**Computed effective hole mass and mean nearest-neighbour distance for a set of crystals that contain antimony**

The following values of effective hole mass and mean nearest-neighbour distance for 12 crystals that contain antimony are calculated, not measured. The calculations used rSCAN as implemented in VASP. Unlike the other columns, the mean atomic mass is fixed by the formula and was not calculated.

```
crystal,mean atomic mass (u),hole mass (mₑ),mean nearest-neighbour distance (Å)
Ta2Fe2BiSb (P-4m2),134,0.97,2.58
Ag6SbPS6 (R3),71,0.57,2.36
Li3Sb (P6_3/mmc),36,0.45,2.71
Ca2Pb2BiSbS (I4mm),122,0.38,2.86
Na3Sb (P6_3/mmc),48,0.32,3.11
B6Sb3AsP2 (P31m),47,0.31,2.05
BaCa2PbBiSbS (I4mm),112,0.30,2.92
Al3SbAs2 (P3m1),59,0.25,2.49
Al4SbAs3 (P-43m),57,0.23,2.50
Al4Sb3As (P-43m),69,0.20,2.57
GaAlSb2 (P-4m2),85,0.13,2.67
AlGa2Sb3 (I-4m2),89,0.10,2.66
```

The largest effective hole mass here belongs to Ta2Fe2BiSb (0.97 mₑ), and the smallest to AlGa2Sb3 (0.10 mₑ). Within this set, the mean nearest-neighbour distance and the effective hole mass vary largely independently of each other. A similar mean nearest-neighbour distance does not guarantee a similar effective hole mass: Ta2Fe2BiSb and Al4Sb3As have a mean nearest-neighbour distance of 2.58 Å and 2.57 Å, but an effective hole mass of 0.97 mₑ and 0.20 mₑ.